We ran PBE+D3(BJ) calculations in GPAW for 9 crystals that contain zinc. The table shows the resulting band gaps. Mean atomic masses were not calculated. They were taken from the formulas.

```
crystal             mean atomic mass (u)  band gap (eV)
ZnPbTe2 (P-6m2)                    131.9           0.34
ZnSnTeSe (R3m)                      97.7           0.37
TiZnSb2 (R3m)                       89.2           0.00
ZnAg (CsCl type)                    86.6           0.00
ZnAg2SiSe4 (P-3m1)                  78.1           0.00
ZnSnO2 (Imma)                       54.0           1.30
Zn5CdS6 (Amm2)                      52.6           1.32
ZnPbF6 (P4/mmm)                     48.3           0.00
Mg3ZnO4 (P4mm)                      25.3           0.16
```

We see no clear pattern between band gap and mean atomic mass in this set.